The table below lists the volume per atom and transverse speed of sound of 13 crystals of three elements, calculated with PBEsol in VASP.

```json
[
  {"crystal": "Li3PO4", "structure": "I-42m", "volume per atom (Å³)": 9.62, "transverse speed of sound (km/s)": 4.2},
  {"crystal": "TaNbN2", "structure": "Pc", "volume per atom (Å³)": 10.65, "transverse speed of sound (km/s)": 4.7},
  {"crystal": "B2AsP", "structure": "P-4m2", "volume per atom (Å³)": 12.55, "transverse speed of sound (km/s)": 5.8},
  {"crystal": "CaTaO3", "structure": "cubic perovskite", "volume per atom (Å³)": 12.68, "transverse speed of sound (km/s)": 3.0},
  {"crystal": "Zn2CdO3", "structure": "I-4m2", "volume per atom (Å³)": 13.18, "transverse speed of sound (km/s)": 2.2},
  {"crystal": "BaMg3O4", "structure": "Pm-3m", "volume per atom (Å³)": 13.43, "transverse speed of sound (km/s)": 3.8},
  {"crystal": "TaSbO4", "structure": "Pmn2_1", "volume per atom (Å³)": 13.68, "transverse speed of sound (km/s)": 2.6},
  {"crystal": "KAsF6", "structure": "R-3m", "volume per atom (Å³)": 14.44, "transverse speed of sound (km/s)": 1.5},
  {"crystal": "ScPdSi", "structure": "Pnma", "volume per atom (Å³)": 16.12, "transverse speed of sound (km/s)": 3.1},
  {"crystal": "Sc2AlIn5", "structure": "I4/mmm", "volume per atom (Å³)": 21.18, "transverse speed of sound (km/s)": 2.2},
  {"crystal": "MgPdBi", "structure": "half-Heusler", "volume per atom (Å³)": 22.16, "transverse speed of sound (km/s)": 1.8},
  {"crystal": "Mg3Hg2Te5", "structure": "I-4m2", "volume per atom (Å³)": 33.88, "transverse speed of sound (km/s)": 1.5},
  {"crystal": "BaPbTe2", "structure": "P4/mmm", "volume per atom (Å³)": 37.91, "transverse speed of sound (km/s)": 1.7}
]
```

The largest volume per atom in the table belongs to BaPbTe2 (37.91 Å³), whereas the smallest volume per atom is found for Li3PO4 (9.62 Å³). Crystals with a higher transverse speed of sound tend to have a smaller volume per atom, although the relation is not strict.

A counterexample is provided by ScPdSi and Zn2CdO3. The former has the higher transverse speed of sound, 3.1 km/s as opposed to 2.2 km/s, but the larger volume per atom, 16.12 Å³ as opposed to 13.18 Å³. The comparison between MgPdBi and KAsF6 yields an additional exception, since MgPdBi combines the higher transverse speed of sound (1.8 km/s versus 1.5 km/s) with a volume per atom that is larger than that of KAsF6 (22.16 Å³ versus 14.44 Å³). A comparison of group means shows that the 5 crystals that contain oxygen average 12.52 Å³ in volume per atom, and the others 21.11 Å³.